### Calculated maximum gap near the Fermi level and substitution energy for phosphorus-doped crystals

This table gives calculated values of the maximum gap near the Fermi level and substitution energy for 11 phosphorus-doped crystals, obtained with PBE in GPAW.

| crystal | crystal structure | defect | max. gap near the Fermi level (eV) | substitution energy (eV) |
|---|---|---|---|---|
| Al3SbAs2 | P3m1 | P-doped, cell of 24 atoms | 0.633 | −0.154 |
| Si3Ge2 | R-3m | P-doped, cell of 30 atoms | 0.453 | 0.390 |
| BiSb3Te6 | – | P-doped, sheet, cell of 20 atoms | 0.774 | 1.216 |
| BiSbTe2Se | – | P-doped, sheet, cell of 20 atoms | 0.548 | 1.339 |
| Zn5HgSe3S3 | P3m1 | P-doped, cell of 36 atoms | 0.660 | 1.471 |
| Al2SeS | – | P-doped, sheet, cell of 36 atoms | 1.210 | 1.796 |
| Zn3SeS2 | Cm | P-doped, cell of 36 atoms | 1.454 | 1.881 |
| Zn2SeS | P6_3mc | P-doped, cell of 32 atoms | 1.321 | 2.095 |
| CdS | wurtzite | P-doped, +0.75% biaxial strain in the (0001) plane, cell of 36 atoms | 0.910 | 2.353 |
| Na2Te | Pnma | P-doped, cell of 24 atoms | 1.245 | 2.653 |
| YScTa2O8 | P2 | P-doped, cell of 24 atoms | 1.471 | 7.210 |

P-doped YScTa2O8 has the highest substitution energy in the table (7.210 eV). The lowest substitution energy is found for P-doped Al3SbAs2 (−0.154 eV). With some exceptions, the crystals with higher substitution energies are also those with larger maximum gaps near the Fermi level. The tendency does not hold for P-doped CdS and P-doped Zn3SeS2. The substitution energy of P-doped CdS, 2.353 eV, is higher than that of P-doped Zn3SeS2, 1.881 eV, but its maximum gap near the Fermi level, 0.910 eV, is smaller than the 1.454 eV of P-doped Zn3SeS2. The 3 crystals that contain antimony have a mean substitution energy of 0.800 eV. For the others the mean is 2.481 eV. The defects are neutral, and their energies refer to atoms exchanged with the pure elements.